### The density, formation energy, longitudinal speed of sound and Poisson's ratio of crystals that contain magnesium

For 7 crystals that contain magnesium, the density, formation energy, longitudinal speed of sound and Poisson's ratio were calculated with PET-OMAD-S using UPET 0.3.1, and the results are gathered in the following table.

| crystal | density (g/cm³) | formation energy (eV/atom) | longitudinal speed of sound (km/s) | Poisson's ratio |
|---|---|---|---|---|
| SrMg2InGe (I4mm) | 4.3 | −0.401 | 4.2 | 0.232 |
| RbMgBi (P4/nmm) | 5.0 | −0.492 | 2.6 | 0.243 |
| Mg2ZnTe3 (I-4m2) | 4.4 | −0.673 | 3.6 | 0.337 |
| Mg2Cd6Se5S3 (R3m) | 6.1 | −0.697 | 4.4 | 0.292 |
| MgAl2In2CdS8 (Imm2) | 3.9 | −0.920 | 5.3 | 0.339 |
| Mg6Te3Se2S (P-62m) | 4.4 | −1.035 | 4.5 | 0.306 |
| Mg4TeS3 (Cm) | 2.7 | −1.236 | 5.1 | 0.360 |

In most cases, a crystal whose formation energy is higher than that of another has the lower longitudinal speed of sound of the two, though some pairs depart from this pattern. The comparison between SrMg2InGe and RbMgBi does not fit this picture. The formation energy of SrMg2InGe is −0.401 eV/atom, higher than the −0.492 eV/atom of RbMgBi, but the longitudinal speed of sound of SrMg2InGe is higher, at 4.2 km/s compared with 2.6 km/s. For the 4 crystals that contain sulfur, the longitudinal speed of sound averages 4.8 km/s, whereas for the remaining crystals it averages 3.5 km/s.

Whether all of these crystals can be prepared is not something these calculations reveal, and several of them exist so far only on paper.